Summary of mean nearest-neighbour distance, density and minimum direct gap across crystals that contain oxygen

The table lists mean nearest-neighbour distance, density and minimum direct gap for 11 crystals that contain oxygen, calculated with PBE+SOC in SIESTA. The atomic mass column is taken from the formula and was not calculated.

```
crystal         structure  mean nearest-neighbour distance (Å)  density (g/cm³)  mean atomic mass (u)  minimum direct gap (eV)
Li2O                Pn-3m                                 1.83              1.3                  10.0                      3.1
BaTiO3   cubic perovskite                                 2.18              5.9                  46.6                      1.8
BaTiO3               Amm2                                 2.07              5.8                  46.6                      2.7
BaTiO3               P4mm                                 2.10              5.8                  46.6                      2.3
SrTiO3                R3m                                 2.07              5.0                  36.7                      2.5
SrTiO3               P4mm                                 2.09              5.0                  36.7                      2.3
BaO             NiAs type                                 2.76              6.1                  76.7                      2.5
SrO             rock salt                                 2.60              4.9                  51.8                      3.4
SrTiO3   cubic perovskite                                 2.13              5.0                  36.7                      2.2
MgO             rock salt                                 2.14              3.4                  20.2                      4.2
BaTiO3                R3m                                 2.06              5.8                  46.6                      2.9
```

The density spans 1.3 g/cm³ (Li2O) to 6.1 g/cm³ (BaO). The mean atomic mass and the density tend to rise together, with some exceptions. SrO and BaTiO3 (cubic perovskite) run against this: SrO has the higher mean atomic mass (51.8 u against 46.6 u), yet its density is lower, 4.9 g/cm³ against 5.9 g/cm³. Density equals mean atomic mass over volume per atom. SrO has heavier atoms than BaTiO3 (cubic perovskite), but they take up 17.61 Å³ against 13.05 Å³, and that is why SrO ends up less dense. The mean density is 5.9 g/cm³ among the 5 crystals that contain barium and 4.1 g/cm³ among the rest.